**Density, formation energy and volume per atom across crystals that contain germanium**

Below are calculated density, formation energy and volume per atom for 18 crystals that contain germanium. Method: PBEsol, program: the unnamed code. Mean atomic mass is listed for reference. It follows from the formula.

```
crystal	structure	density (g/cm³)	formation energy (eV/atom)	volume per atom (Å³)	mean atomic mass (u)
Sr6GeSnO2	Pmma	4.84	-1.523	25.7	74.9
Si4Ge7Sn	Cm	4.52	0.054	22.6	61.6
Si6Ge7Pb2C	P3m1	5.24	0.324	21.8	69.0
Si9Ge2Sn	Cm	3.33	0.047	21.5	43.1
BeCu2GeSe4	I-4	5.48	-0.369	19.9	65.6
LuAuGe	P6_3mc	12.65	-0.810	19.5	148.2
Si3GeO8	P-4m2	2.19	-2.503	18.0	23.7
TiSi2GeO8	C2	2.55	-2.573	16.5	25.4
Zr3TiNi4Ge4	P-43m	7.33	-0.809	16.0	70.6
TiNbSi3Ge	C222	5.69	-0.604	14.5	49.6
HfWGeC	R3m	12.94	-0.371	14.3	111.7
Mn3Co2NiGe6	Cmmm	7.72	-0.232	13.9	64.8
Pd2Ru2SiGe	P-6m2	10.42	-0.220	13.7	85.9
NiGe	NiAs type	8.01	-0.334	13.6	65.7
TiVSi3Ge	C222	5.24	-0.539	13.5	42.6
TiMnIrGe	F-43m	11.65	-0.575	13.1	91.9
Si3GeC2	P2_1	3.83	0.128	13.1	30.2
GeSiC2	P3m1	4.66	0.064	11.1	31.2
```

Of all the crystals here, TiSi2GeO8 has the lowest formation energy, -2.573 eV/atom, and Si6Ge7Pb2C the highest, 0.324 eV/atom. Sorting by volume per atom tells little about formation energy. The two look unrelated in this set.